For 9 crystals that contain zirconium, the mean nearest-neighbour distance and formation energy were calculated with PBEsol in VASP 6.6.1. The results are given in the following table. The mean atomic mass is not a calculated result. It follows directly from the chemical formula.

| crystal | structure | mean nearest-neighbour distance (Å) | formation energy (eV/atom) | mean atomic mass (u) |
|---|---|---|---|---|
| ZrSi3O8 | P3 | 1.65 | -2.95 | 25.29 |
| Zr3HfO8 | C2/c | 2.07 | -3.57 | 48.35 |
| Zr2W3N5 | I4/mmm | 2.16 | -0.73 | 80.40 |
| ZrNb2N3 | C2/m | 2.20 | -1.47 | 53.18 |
| ZrTa4W3C8 | R3m | 2.20 | -0.38 | 91.41 |
| Zr3Hf3C4 | P3m1 | 2.24 | -0.79 | 85.72 |
| ZrZnNi4 | F-43m | 2.49 | -0.44 | 65.23 |
| Zr3TaSi3Ge | Pmm2 | 2.67 | -0.53 | 76.44 |
| Zr3Zn | P6_3/mmc | 2.96 | -0.11 | 84.76 |

In general, crystals with a higher formation energy also have a larger mean nearest-neighbour distance, although the relation is not strict. This does not hold for ZrTa4W3C8 and Zr3TaSi3Ge. The formation energy is -0.38 eV/atom for ZrTa4W3C8 and -0.53 eV/atom for Zr3TaSi3Ge, whereas the mean nearest-neighbour distance is 2.20 Å for ZrTa4W3C8 and 2.67 Å for Zr3TaSi3Ge, so that the mean nearest-neighbour distance of ZrTa4W3C8 is smaller.